Effective hole mass, formation energy and effective electron mass of crystals of space group P3m1

The effective hole mass, formation energy and effective electron mass shown below were computed for 9 crystals of space group P3m1 using PBEsol+D3(BJ) in GPAW.

```
crystal     hole mass (mₑ)  formation energy (eV/atom)  electron mass (mₑ)
BeCdSeS               0.35                       -0.60                 0.2
Zn4TeSe2S             0.27                       -0.56                 0.1
Al3AsP2               0.31                       -0.46                 0.3
GaAlP2                0.30                       -0.42                 0.4
Al5GaAs3P3            0.30                       -0.41                 0.3
Ga2InP3               0.20                       -0.26                 0.1
Al3SbAsP              0.25                       -0.25                 0.3
Al3Sb2As              0.20                       -0.11                 0.1
B3SbAsP               0.27                        0.06                 0.3
```

The effective hole mass and the formation energy broadly move in opposite directions: where the effective hole mass is larger, the formation energy is usually lower. Not every pair follows this pattern. Although B3SbAsP has a larger effective hole mass than Ga2InP3, 0.27 mₑ versus 0.20 mₑ, its formation energy of 0.06 eV/atom is higher than that of Ga2InP3, which is -0.26 eV/atom. At one end of the range stands B3SbAsP, with a formation energy of 0.06 eV/atom, and at the other BeCdSeS, with -0.60 eV/atom.